Calculated lattice parameter a and bulk modulus for crystals with the rock-salt structure

Here we list lattice parameter a and bulk modulus for 6 crystals with the rock-salt structure. The calculations used CHGNet 0.3.0 and were run in the chgnet package. Mean atomic mass comes from the chemical formula, not from the calculations.

\begin{tabular}{lrrr}
\hline
crystal & mean atomic mass (u) & a (Å) & bulk modulus (GPa) \\
\hline
YSb & 105 & 6.22 & 53 \\
LaP & 85 & 6.01 & 76 \\
SiGe & 50 & 5.19 & 98 \\
HgO & 108 & 4.94 & 141 \\
MoC & 54 & 4.38 & 316 \\
MgO & 20 & 4.26 & 127 \\
\hline
\end{tabular}

The bulk modulus is highest for MoC and lowest for YSb. The values are 316 GPa and 53 GPa. Crystals with a larger lattice parameter a mostly have a lower bulk modulus. There are exceptions. The trend does not hold for HgO and MgO. Lattice parameter a: 4.94 Å for HgO, 4.26 Å for MgO. Bulk modulus: 141 GPa for HgO, 127 GPa for MgO. So HgO has the larger lattice parameter a, but its bulk modulus is higher.